**Minimum direct gap and surface energy of films with (10-10) faces**

Below are the minimum direct gap and surface energy for 11 films with (10-10) faces. All values were calculated with r2SCAN using the unnamed code.

| crystal | crystal structure | film | minimum direct gap (eV) | surface energy (J/m²) |
|---|---|---|---|---|
| Li2HCl(10-10) | R-3m | 3.8 Å | 4.038 | 0.30 |
| BaCl2(10-10) | P-62m | 20.7 Å | 5.181 | 0.32 |
| ThNa2F6(10-10) | P-62m | 20.7 Å | 7.284 | 0.32 |
| Li2SnF6(10-10) | P-31m | 17.5 Å | 6.407 | 0.37 |
| MgCd5SeS5(10-10) | P31m | 18.6 Å | 2.104 | 0.43 |
| MgTe(10-10) | NiAs type | 18.1 Å | 1.873 | 0.48 |
| AlAs(10-10) | wurtzite | 3.5 Å | 2.949 | 0.61 |
| AlCuO2(10-10) | P6_3/mmc | 9.9 Å | 2.378 | 1.15 |
| InN(10-10) | wurtzite | 12.4 Å | 0.358 | 1.44 |
| MgZnO2(10-10) | R-3m | 4.3 Å | 1.229 | 2.13 |
| SiO2(10-10) | P3_121 | 11.6 Å | 3.224 | 2.72 |

A higher surface energy mostly goes with a smaller minimum direct gap in this table. Compare SiO2(10-10) with MgTe(10-10). The surface energy of SiO2(10-10) is higher (2.72 J/m² against 0.48 J/m²), while its minimum direct gap is larger (3.224 eV against 1.873 eV). ThNa2F6(10-10) has the largest minimum direct gap in the table, 7.284 eV, and InN(10-10) the smallest, 0.358 eV.